# Point defects in crystals that contain titanium: calculated maximum gap near the Fermi level, maximum atomic spin moment and distance to the site's neighbours

We calculated the maximum gap near the Fermi level, maximum atomic spin moment and distance to the site's neighbours of 10 point defects in crystals that contain titanium with r2SCAN, using VASP 6.6.1, and the results are collected in the table.

```
crystal,crystal structure,defect,max. gap near the Fermi level (eV),max. spin moment of an atom (μB),mean distance to neighbours (Å)
TiSiO4,F-43m,25% Al,4.5,0.100,1.74
HfTiO4,P2_12_12,"Ta-doped, cell of 24 atoms",3.1,0.323,1.99
TiO2,P6_222,5.56% Br,3.7,0.331,2.50
MgTiO3,R-3,16.7% P,0.9,0.375,2.56
TiGeO4,I4_1/a,"Nb-doped, cell of 24 atoms",2.9,0.387,2.11
HfTiAl4O10,Amm2,5% N,2.4,0.525,2.10
MgZrTiO5,Amm2,5% N,1.4,0.542,2.12
Ba3HfTi2O9,Amm2,5.56% N,1.1,0.549,2.04
Mg3Ti2O7,Cmc2_1,12.5% V,1.6,0.949,1.94
TiVO3,R3c,"Mg-doped, cell of 40 atoms",0.5,2.159,2.07
```

The largest maximum atomic spin moment in the table belongs to Mg-doped TiVO3, at 2.159 μB, and the smallest to TiSiO4 with 25% Al, at 0.100 μB. As a rule, though not a strict one, the crystals with a larger maximum atomic spin moment are those with a smaller maximum gap near the Fermi level. One exception is Mg3Ti2O7 with 12.5% V compared with MgTiO3 with 16.7% P. Although the maximum atomic spin moment of Mg3Ti2O7 with 12.5% V is larger, at 0.949 μB against 0.375 μB, its maximum gap near the Fermi level of 1.6 eV is larger than the 0.9 eV of MgTiO3 with 16.7% P.